Calculations with r2SCAN in VASP 6.6.1 give the effective hole mass and effective electron mass for the 12 crystals of three elements in the table below. Unlike the other columns, the mean atomic mass needs no calculation of this kind, since the formula alone fixes it.

| crystal | structure | hole mass (mₑ) | mean atomic mass (u) | electron mass (mₑ) |
|---|---|---|---|---|
| ZnCd3Te4 | Cm | 0.26 | 114 | 0.099 |
| Li2HgI4 | I-4 | 0.75 | 103 | 0.504 |
| Al2In3Sb5 | C2 | 0.11 | 101 | 0.049 |
| Zn5Te2Se3 | Imm2 | 0.40 | 82 | 0.118 |
| RbLuO2 | R-3m | 1.02 | 73 | 0.553 |
| Al3Ga2As5 | R3m | 0.21 | 60 | 0.101 |
| Ga5InN6 | Cm | 0.46 | 46 | 0.153 |
| SrCa2S3 | P-3m1 | 0.54 | 44 | 0.420 |
| ScInO3 | R32 | 1.42 | 42 | 0.370 |
| Zr2Al2O7 | C2/m | 1.65 | 32 | 1.268 |
| YBO3 | cubic perovskite | 0.72 | 30 | 0.460 |
| ScPO4 | Cmmm | 1.92 | 23 | 0.549 |

If we compare two crystals, the one with the larger effective electron mass will in most cases also have the larger effective hole mass. Li2HgI4 and ScInO3 go against the tendency. Although the effective electron mass of Li2HgI4 is larger (0.504 mₑ versus 0.370 mₑ), its effective hole mass is smaller than that of ScInO3 (0.75 mₑ versus 1.42 mₑ).

The effective electron mass is largest for Zr2Al2O7, at 1.268 mₑ, and smallest for Al2In3Sb5, at 0.049 mₑ. The 5 crystals that contain oxygen have a mean effective electron mass of 0.640 mₑ, the others one of 0.206 mₑ.